The following table gives calculated maximum atomic spin moments for 11 crystals that contain hafnium. The calculations used LDA and were carried out with VASP. The crystal structures were relaxed beforehand with PBE. Mean atomic masses are derived from the formulas and do not depend on the calculations.

| crystal | structure | max. spin moment of an atom (μB) | mean atomic mass (u) |
|---|---|---|---|
| HfFe2O4 | spinel | 3.55 | 50.6 |
| Zr3Hf4Mn | Pmm2 | 3.09 | 130.3 |
| HfCrN2 | P4/mmm | 2.61 | 64.6 |
| HfCrN2 | P-3m1 | 2.16 | 64.6 |
| Hf2TaVO8 | P2/m | 1.71 | 59.7 |
| HfVGa4 | Pmmm | 0.61 | 84.7 |
| SrHfTi2O6 | R32 | 0.38 | 45.8 |
| HfVCr4C4 | C2/m | 0.00 | 48.5 |
| Hf2TiMoSi2 | P2_1/m | 0.00 | 92.8 |
| HfTi2VN4 | P2/m | 0.00 | 47.6 |
| HfCo2 | cubic Laves | 0.00 | 98.8 |

Separating the 3 crystals that contain titanium from the others gives mean values of the maximum atomic spin moment of 0.13 μB and 1.72 μB, respectively. Within the present data, the mean atomic mass gives little indication of the maximum atomic spin moment.